This table holds Young's modulus and volume per atom for 11 crystals that contain fluorine, all calculated in UPET at the PET-OMAD-S level.

\begin{tabular}{lrrr}
\hline
crystal & structure & Young's modulus (GPa) & volume per atom (Å³) \\
\hline
Rb4IF3 & Pm-3m & 24.16 & 32.424 \\
KAuF4 & I4/mcm & 25.53 & 17.240 \\
Rb4ClF3 & Pm-3m & 31.35 & 26.429 \\
Cs3LiF4 & Pm-3m & 32.71 & 23.827 \\
BeF2 & P3\_121 & 47.80 & 11.355 \\
BaClF & P4/nmm & 49.92 & 22.687 \\
CdPb3F8 & Pm-3m & 61.12 & 15.979 \\
BaTiF6 & R-3m & 62.54 & 14.189 \\
BaSrF4 & P4/mmm & 70.62 & 17.649 \\
Li6H5F & C2/m & 101.25 & 7.911 \\
RbMgF3 & cubic perovskite & 110.33 & 13.393 \\
\hline
\end{tabular}

Young's modulus is highest for RbMgF3, at 110.33 GPa, and lowest for Rb4IF3, at 24.16 GPa. A larger volume per atom generally goes with a lower Young's modulus, though not in every case. BaSrF4 and BeF2 break the pattern. Volume per atom: 17.649 Å³ for BaSrF4, 11.355 Å³ for BeF2. Young's modulus: 70.62 GPa for BaSrF4, 47.80 GPa for BeF2, so the Young's modulus of BaSrF4 is higher. A further case runs against the trend. KAuF4 has a volume per atom of 17.240 Å³ and a Young's modulus of 25.53 GPa, while Cs3LiF4 has 23.827 Å³ and 32.71 GPa, so Cs3LiF4 has the larger volume per atom of the two, yet its Young's modulus is higher.